## Results for crystals of three elements: shear modulus, transverse speed of sound and Poisson's ratio

The table lists shear modulus, transverse speed of sound and Poisson's ratio for 7 crystals of three elements. I calculated every value with PBEsol, running Quantum ESPRESSO 7.5.

```
crystal,structure,shear modulus (GPa),transverse speed of sound (km/s),Poisson's ratio
MgHgTe2,P6_3mc,12,1.4,0.3584
MgCdTe2,Cm,12,1.6,0.3574
NaHF2,I4/mcm,21,2.8,0.2753
LaRu3B2,P6/mmm,104,3.3,0.3023
ZnAlRh2,P4/mmm,105,3.3,0.2855
SrGeO3,cubic perovskite,128,4.5,0.2132
Sc3HfN4,Pm-3m,184,5.2,0.1904
```

- Where the transverse speed of sound is higher, the Poisson's ratio tends to be lower.
- LaRu3B2 and NaHF2 go the other way. The transverse speed of sound is 3.3 km/s for LaRu3B2 and 2.8 km/s for NaHF2, so higher for LaRu3B2, but the Poisson's ratio of LaRu3B2 is higher, 0.3023 against 0.2753.
- Of all the crystals here, MgHgTe2 has the highest Poisson's ratio (0.3584) and Sc3HfN4 the lowest (0.1904).